For 8 elemental crystals, the table gives the density and volume per atom. These values come from calculations with LDA, carried out in VASP.

\begin{tabular}{lrrr}
\hline
crystal & structure & density (g/cm³) & volume per atom (Å³) \\
\hline
Cl & diamond & 2.0 & 29.61 \\
Ba & diamond & 4.5 & 51.05 \\
Ge & Imma & 6.7 & 17.94 \\
Ta & diamond & 11.5 & 26.12 \\
Au & diamond & 12.4 & 26.46 \\
Hf & P6\_3/mmc & 14.2 & 20.91 \\
Re & bcc & 21.3 & 14.52 \\
Pt & bcc & 21.6 & 14.97 \\
\hline
\end{tabular}

The highest density in the table belongs to Pt, at 21.6 g/cm³, and the lowest to Cl, at 2.0 g/cm³. There is an inverse tendency here: a higher density usually comes with a smaller volume per atom. One exception is Au compared with Ge. Although the density of Au is higher, at 12.4 g/cm³ against 6.7 g/cm³, its volume per atom of 26.46 Å³ is larger than the 17.94 Å³ of Ge. One might expect Au to be less dense than Ge, given its larger volume per atom. Its atoms, however, are heavier on average (197 u compared with 73 u), and because density is mean atomic mass over volume per atom, that is enough to make Au the denser crystal.